# Crystals that contain chlorine: volume per atom and band gap

Calculations with LDA in VASP supply the volume per atom and band gap of 8 crystals that contain chlorine, and these values make up the table below. The column of mean atomic masses is derived from the formulas and not from the calculations.

```
crystal,mean atomic mass (u),volume per atom (Å³),band gap (eV)
K2HCl (P4/mmm),29,25.876,3.5
Li5CuCl6 (C2/m),26,15.291,2.9
Rb2LiBiCl6 (P4/mmm),60,28.315,1.3
Cs5SeCl3 (P-62m),94,53.990,0.8
CsTlCl3 (Fm-3m),89,31.591,0.4
NiCl2 (rutile),43,16.689,0.0
ZnCdAsCl (P3m1),72,24.340,0.0
ScCuAsCl (R3m),55,21.281,0.0
```

The volume per atom is largest for Cs5SeCl3, which reaches 53.990 Å³, and smallest for Li5CuCl6, which has 15.291 Å³. A general tendency may be observed here: the higher the mean atomic mass, the larger, as a rule, the volume per atom. The tendency does not hold in every case. Compare ScCuAsCl and K2HCl: the former has the higher mean atomic mass (55 u against 29 u), but its volume per atom is smaller (21.281 Å³ against 25.876 Å³).